Screening of point defects in crystals that contain aluminium: distance to the site's neighbours and change in volume per atom

Calculations with PET-OMat-S in UPET 0.3.1 provided the distance to the site's neighbours and change in volume per atom of 10 point defects in crystals that contain aluminium, which are presented in the following table.

| crystal | crystal structure | defect | mean distance to neighbours (Å) | change in volume (%) |
|---|---|---|---|---|
| Al5GaN6 | Cm | 8.33% C | 1.951 | 1.58 |
| Al2GaInN4 | I-4 | As-doped, cell of 32 atoms | 2.085 | 1.98 |
| Al2CoCu | P4/mmm | 25% Ru | 2.538 | 2.14 |
| Y2AlSi2 | Immm | Zn-doped, cell of 35 atoms | 2.540 | 0.46 |
| Ti3AlCo4 | Im-3m | Sn-doped, cell of 32 atoms | 2.626 | 1.67 |
| Al2CoRh | P4/mmm | 12.5% Pd | 2.751 | 0.49 |
| AlInBiAs | R3m | Se-doped, cell of 28 atoms | 2.778 | 1.16 |
| NbAl3 | I4/mmm | 11.1% Mn | 2.790 | -0.97 |
| NbAl10Mo | R-3 | 10% Zn | 2.828 | 0.15 |
| SrAl2Ga2 | C2/m | 25% La | 3.458 | -1.12 |

Of all entries, SrAl2Ga2 with 25% La has the largest distance to the site's neighbours and Al5GaN6 with 8.33% C the smallest distance to the site's neighbours, at 3.458 Å and 1.951 Å respectively. In the majority of cases, the crystals of larger change in volume per atom are those of smaller distance to the site's neighbours. Al2CoCu with 25% Ru and Al5GaN6 with 8.33% C go against this tendency. Al2CoCu with 25% Ru has the larger change in volume per atom of the two (2.14 % against 1.58 %). Yet its distance to the site's neighbours is larger: 2.538 Å against 1.951 Å. Se-doped AlInBiAs and Zn-doped Y2AlSi2 likewise do not follow the tendency. Se-doped AlInBiAs shows the larger change in volume per atom, 1.16 % compared with 0.46 % for Zn-doped Y2AlSi2, but its distance to the site's neighbours, 2.778 Å, is larger than the 2.540 Å of Zn-doped Y2AlSi2.